# Defect formation energy and density of states near the Fermi level for a set of selenium vacancies

Below are defect formation energy and density of states near the Fermi level of 10 selenium vacancies. They come from PBEsol calculations run in VASP 6.6.1.

```json
[
  {"crystal": "FeCu2Se2S", "crystal structure": "P3m1", "defect": "Se vacancy (site 2 of 4), cell of 35 atoms", "defect formation energy (eV)": 1.076, "DOS within 0.4 eV of the Fermi level (states/eV per atom)": 0.6},
  {"crystal": "YSe", "crystal structure": "I4/mmm", "defect": "Se vacancy, −2% biaxial strain in the (001) plane, cell of 31 atoms", "defect formation energy (eV)": -0.089, "DOS within 0.4 eV of the Fermi level (states/eV per atom)": 0.5},
  {"crystal": "Ti3Se4", "crystal structure": "P6_3/m", "defect": "Se vacancy (6-fold site), cell of 27 atoms", "defect formation energy (eV)": 3.708, "DOS within 0.4 eV of the Fermi level (states/eV per atom)": 0.7},
  {"crystal": "Cd2SeS", "crystal structure": "R-3m", "defect": "Se vacancy, cell of 27 atoms", "defect formation energy (eV)": 1.523, "DOS within 0.4 eV of the Fermi level (states/eV per atom)": 0.1},
  {"crystal": "NiSe", "crystal structure": "NiAs type", "defect": "Se vacancy, cell of 31 atoms", "defect formation energy (eV)": 0.901, "DOS within 0.4 eV of the Fermi level (states/eV per atom)": 0.7},
  {"crystal": "PdSe2", "crystal structure": "Pa-3", "defect": "Se vacancy, cell of 23 atoms", "defect formation energy (eV)": 0.729, "DOS within 0.4 eV of the Fermi level (states/eV per atom)": 0.6},
  {"crystal": "MnCdSeS", "crystal structure": "R3m", "defect": "Se vacancy, cell of 31 atoms", "defect formation energy (eV)": 2.229, "DOS within 0.4 eV of the Fermi level (states/eV per atom)": 0.2},
  {"crystal": "PdSbSe", "crystal structure": "P2_13", "defect": "Se vacancy, cell of 23 atoms", "defect formation energy (eV)": 1.916, "DOS within 0.4 eV of the Fermi level (states/eV per atom)": 0.4},
  {"crystal": "ZrHfTaSe6", "crystal structure": "–", "defect": "Se vacancy (next to 2 Hf and 1 Ta), sheet, cell of 26 atoms", "defect formation energy (eV)": 2.952, "DOS within 0.4 eV of the Fermi level (states/eV per atom)": 0.4},
  {"crystal": "PtSe2", "crystal structure": "CdI2 type", "defect": "Se vacancy, cell of 26 atoms", "defect formation energy (eV)": 1.570, "DOS within 0.4 eV of the Fermi level (states/eV per atom)": 0.3}
]
```

For the 3 crystals that contain sulfur, the mean density of states near the Fermi level is 0.3 states/eV per atom. For the rest it is 0.5 states/eV per atom. The density of states near the Fermi level and the defect formation energy show no clear relation in this table. The defects are neutral. Their energies are for atoms exchanged with the pure elements.